Point defects in crystals that contain zinc: defect formation energy and outward shift of the neighbours

The table lists defect formation energy and outward shift of the neighbours for 9 point defects in crystals that contain zinc. All values were calculated with SevenNet-0+D3(BJ) in SevenNet.

```
crystal     crystal structure                                                                 defect  defect formation energy (eV)  mean outward shift of neighbours (Å)
ZnF2                     Pbcn                                           Zn vacancy, cell of 23 atoms                         0.641                                 0.146
ZnAl2S4                spinel                                           Zn vacancy, cell of 27 atoms                         2.756                                −0.047
Zn3SeS2                 I-4m2  Se vacancy, −1.5% biaxial strain in the (001) plane, cell of 29 atoms                         3.612                                −0.137
MgZn4Se4S                 R3m                             Se vacancy (site 3 of 4), cell of 29 atoms                         3.709                                −0.324
SrZnSbF                P4/nmm                                           Sr vacancy, cell of 31 atoms                         3.881                                 0.270
ZnCdSn2O6                  R3                                           Cd vacancy, cell of 39 atoms                         4.814                                 0.033
Sc3Zn2InO8                 Cm                             Zn vacancy (site 1 of 2), cell of 27 atoms                         5.771                                 0.233
Zn2AlGa3O8               R-3m                                           Zn vacancy, cell of 27 atoms                         6.449                                 0.079
Mg5ZnO6                  C2/m                    O vacancy (next to 5 Mg and 1 Zn), cell of 35 atoms                         6.811                                −0.038
```

- The defect formation energy ranges from 0.641 eV for the Zn vacancy in ZnF2 to 6.811 eV for the O vacancy in Mg5ZnO6.
- The outward shift of the neighbours does not follow the defect formation energy in any clear way here.
- Averaged over the 4 crystals that contain oxygen, the defect formation energy is 5.961 eV. Averaged over the others, it is 2.920 eV.

The defects are neutral. Their energies refer to atoms exchanged with the pure elements.